This table covers 9 films with (100) faces. For each, the electron affinity and band gap were computed with HSE06. VASP 6.6.1 was used. A separate method, r2SCAN, was used earlier to relax the structures.

| crystal | crystal structure | film | electron affinity (eV) | band gap (eV) |
|---|---|---|---|---|
| WO3(100) | P4/ncc | 5.2 Å | 5.2 | 4.28 |
| GaTlSe2(100) | I4/mcm | 4.0 Å | 4.6 | 1.46 |
| In3SbAsP(100) | Imm2 | 8.7 Å | 3.8 | 1.27 |
| Al2Ga3Sb5(100) | Imm2 | 8.7 Å | 3.8 | 1.32 |
| MgNb2S4(100) | Pnnm | 5.7 Å | 3.6 | 0.79 |
| GaIn3Te2Se2(100) | C2 | 4.1 Å | 3.6 | 2.08 |
| Ge(100) | P4_32_12 | 11.9 Å, H-capped | 3.6 | 1.62 |
| GaIn2Sb3(100) | Imm2 | 4.5 Å | 3.5 | 1.66 |
| PbHBrO(100) | Pnma | 10.9 Å | 3.4 | 3.82 |

For these crystals, the electron affinity cannot be told from the band gap. No clear relation is found.